The rows hold 16 films that contain germanium. Their mean nearest-neighbour distance, ionisation energy and minimum direct gap are calculated values, obtained with PBEsol in Quantum ESPRESSO.

```
crystal,crystal structure,film,mean nearest-neighbour distance (Å),ionisation energy (eV),minimum direct gap (eV)
K2GeF6(10-10),P-3m1,9.7 Å,2.02,7.4,6.054
SiGeO4(110),C222_1,14.9 Å,1.65,8.3,4.258
Li2GeO3(100),Cmc2_1,4.8 Å,1.79,6.1,3.725
Al2SiGeO7(010),Cm,11.8 Å,1.72,7.1,3.022
TiGeO4(001),I4_1/a,7.7 Å,1.81,7.7,2.971
Na2ZnGeO4(010),C222_1,7.7 Å,1.89,4.9,2.389
MgGeN2(010),Pna2_1,10.0 Å,1.88,5.5,2.181
GeO2(001),P4_12_12,10.8 Å,1.73,8.1,2.146
Al4GeO8(001),C2/m,15.1 Å,1.79,6.7,2.078
ZrGeSO3(001),–,"10 Å, S at the surface",1.91,6.0,1.554
ZnGeN2(010),P2_1/c,15.9 Å,1.87,5.9,1.529
Sc2GeTe2Se2(100),Imm2,5.6 Å,2.61,4.7,1.093
Sc2GeTe4(100),I-4m2,11.7 Å,2.78,4.8,0.685
GePb4Te4Se(11-20),R3m,6.6 Å,2.84,4.6,0.533
Sc2CuGeN4(11-20),P-6m2,6.8 Å,1.90,4.0,0.294
Ca2ZrGeB2P2(100),–,"8 Å, Zr at the surface",2.18,3.3,0.286
```

At the top for mean nearest-neighbour distance stands GePb4Te4Se(11-20), with 2.84 Å. At the bottom stands SiGeO4(110), with 1.65 Å. Ionisation energy and mean nearest-neighbour distance run in opposite directions, as a rule. A higher ionisation energy mostly comes with a smaller mean nearest-neighbour distance. Compare K2GeF6(10-10) with ZnGeN2(010). The ionisation energy is 7.4 eV for K2GeF6(10-10) and 5.9 eV for ZnGeN2(010). The mean nearest-neighbour distance is 2.02 Å and 1.87 Å. So K2GeF6(10-10) has the higher ionisation energy and yet the larger mean nearest-neighbour distance.